## Calculated maximum gap near the Fermi level, change in volume per atom and maximum atomic spin moment for point defects in crystals that contain chlorine

We calculated maximum gap near the Fermi level, change in volume per atom and maximum atomic spin moment for 10 point defects in crystals that contain chlorine with PBE, using the unnamed code. The table gives the results.

```
crystal       crystal structure                                                               defect  max. gap near the Fermi level (eV)  change in volume (%)  max. spin moment of an atom (μB)
Cs2SnCl6                  Fm-3m                                           Al-doped, cell of 36 atoms                               2.528                  -1.2                              0.11
BaSrCa2N2Cl2                R3m                                           Te-doped, cell of 32 atoms                               1.852                   2.4                              0.17
KSn2Cl5                  I4/mcm                                                               25% In                               1.873                   0.5                              0.26
CsCaCl3                    Cmmm                       25% Y, −1.5% biaxial strain in the (110) plane                               4.978                   0.2                              0.35
Pb2BrClF2                  P4mm                                            O-doped, cell of 24 atoms                               2.844                   2.1                              0.37
Cs2PtCl6                  Fm-3m                                           Se-doped, cell of 36 atoms                               0.824                   0.4                              0.44
Hg3S2Cl2                  I2_13                                                               25% Se                               0.949                   0.0                              0.47
NaLiBrCl                    R3m  S-doped, −1.5% biaxial strain in the (0001) plane, cell of 28 atoms                               3.869                   0.2                              0.50
PbSbClO2                   Cmcm                                           Cu-doped, cell of 30 atoms                               1.203                  -0.9                              0.58
Na4Li2MnCl8              I4/mmm                                           Br-doped, cell of 30 atoms                               2.470                   1.5                              4.37
```

In this set, the maximum atomic spin moment does not follow the maximum gap near the Fermi level in any clear way. The maximum gap near the Fermi level ranges from 0.824 eV for Se-doped Cs2PtCl6 to 4.978 eV for CsCaCl3 with 25% Y.